### Formation energy, volume per atom and density across crystals of space group I4/mmm

For 13 crystals of space group I4/mmm, formation energy, volume per atom and density were calculated with MACE-MPA-0 using MACE. The results are tabulated below. The mean atomic mass is derived from the formula rather than computed.

```
crystal,formation energy (eV/atom),volume per atom (Å³),mean atomic mass (u),density (g/cm³)
TiVGe,-0.57,15.1,57.1,6.271
YPt2Si2,-1.04,17.3,107.0,10.303
InAu3Sb2,-0.10,24.0,158.2,10.944
Sr3Ru2O7,-2.09,13.5,48.1,5.914
CoSi2,-0.10,11.6,38.4,5.487
Ba2SnO4,-2.47,17.0,65.3,6.376
Ta2Al3,-0.15,16.5,88.6,8.893
W2MoSi6,-0.42,13.5,70.2,8.624
Zr2HfC3,-0.92,13.0,66.2,8.446
CaMn2Ge2,-0.38,17.5,59.0,5.599
Hf2TiO6,-3.39,10.4,55.6,8.874
LaNi2Ge2,-0.70,17.5,80.3,7.603
SrLi2Ta2O7,-2.96,12.4,47.9,6.441
```

Where the volume per atom is larger, the mean atomic mass is mostly higher as well. Against this tendency, CaMn2Ge2 has a larger volume per atom than Ta2Al3 (17.5 Å³ against 16.5 Å³) and still a lower mean atomic mass (59.0 u against 88.6 u). For YPt2Si2 and CaMn2Ge2, the volume per atom is nearly equal (17.3 Å³, 17.5 Å³), whereas the mean atomic mass is clearly not (107.0 u, 59.0 u).